The band gaps of 9 crystals of space group P-3m1 that contain tellurium were calculated with r2SCAN, using VASP 6.6.1, and are given in the table. Geometries come from an earlier relaxation with r2SCAN+rVV10. The mean atomic mass is fixed by the formula and is not a result of the runs.

```
crystal    band gap (eV)  mean atomic mass (u)
Pb3Te2Se           0.906                   159
Ge2Bi2Te5          0.773                   133
Au2Ge2Te5          0.000                   131
Sn3Te2Se           0.000                   115
Cd3Te2Se           0.000                   112
Y2Ge2Te5           1.020                   107
Ge2As2Te5          0.304                   104
Ga2Ge2Te5          0.000                   103
Sc2Ge2Te5          0.776                    97
```

With band gap at 0.773 eV for Ge2Bi2Te5 and 0.776 eV for Sc2Ge2Te5, mean atomic mass still separates them: 133 u and 97 u. No clear relation between band gap and mean atomic mass shows in this table.